The band gaps shown for these 12 crystals that contain oxygen come from HSEsol calculations run in the unnamed plane-wave code. The geometries used here had been relaxed with PBEsol. The mean atomic mass is not a calculated result but follows from the formula.

```
crystal    structure  mean atomic mass (u)  band gap (eV)
GeO2            Pbcn                  34.9          3.718
AlInO3          R-3c                  38.0          3.647
ZnFeO2        P4/mmm                  38.3          0.000
BaSrTi2O6        R3m                  41.7          3.511
Sr2TiSnO6     P4/mmm                  43.8          3.443
LaY2ScO6        P3m1                  45.8          5.125
CrAg2O4         Cmcm                  47.4          2.066
ZnAg2O4       I4_1/a                  49.3          2.176
TaCrO4        Pmn2_1                  49.5          1.989
Sr4RuSbO8       C2/m                  50.1          0.000
Sr2HfRuO6       I4/m                  55.1          0.000
IrO2          rutile                  74.7          0.000
```

A larger band gap mostly goes with a lower mean atomic mass. ZnAg2O4 has a larger band gap than ZnFeO2 (2.176 eV against 0.000 eV). Its mean atomic mass, at 49.3 u, is nevertheless higher than the 38.3 u of ZnFeO2.